Calculations with PBEsol in the unnamed plane-wave code yield the band gap and isotopically pure lattice thermal conductivity at 300 K of the 8 crystals of space group Pmm2 that contain arsenic in the table.

```
crystal,band gap (eV),"lattice thermal conductivity at 300 K, single isotopes (W/(m K))"
Ga2In2AsP3,0.55,26.08
Al3InAsP3,1.28,26.57
Al3InAs4,1.18,20.04
Ga2In2Sb3As,0.00,9.38
GaIn3As4,0.00,14.44
Al3GaAsP3,1.28,38.47
GaIn5AsP5,0.44,21.55
Ga2In2Bi3As,0.00,2.71
```

On the whole, the band gap rises with the isotopically pure lattice thermal conductivity at 300 K, though not in every case. The tendency does not hold for Ga2In2AsP3 and Al3InAs4: the isotopically pure lattice thermal conductivity at 300 K of Ga2In2AsP3 is higher (26.08 W/(m K) against 20.04 W/(m K)), but its band gap, 0.55 eV, is smaller than that of Al3InAs4, 1.18 eV. The 3 crystals that contain aluminium have a mean band gap of 1.25 eV, the others one of 0.20 eV.